The table below lists the band gaps of 8 crystals of space group Cm, calculated with LDA in GPAW. The crystal structures were relaxed beforehand with r2SCAN+D3(BJ). Note on the columns: the mean atomic mass is obtained from the formula, not from the calculations.

```
crystal     band gap (eV)  mean atomic mass (u)
W2Mo2Se3S5          0.883                  79.7
WMoSe4              0.877                  99.3
WMoS4               0.866                  68.0
WMoTe4              0.823                 131.7
Sn4Se7S             0.560                  88.3
Sn2Te3S             0.000                 108.7
Zr2TiSe5S           0.000                  73.0
NbSbS4              0.000                  57.2
```

No clear trend connects the mean atomic mass with the band gap for these crystals. The 4 crystals that contain molybdenum have a mean band gap of 0.862 eV. The others have a mean of 0.140 eV. The series WMoS4 0.866 eV, WMoSe4 0.877 eV, WMoTe4 0.823 eV varies only one element down a group of the periodic table. The band gap does not move consistently in either direction.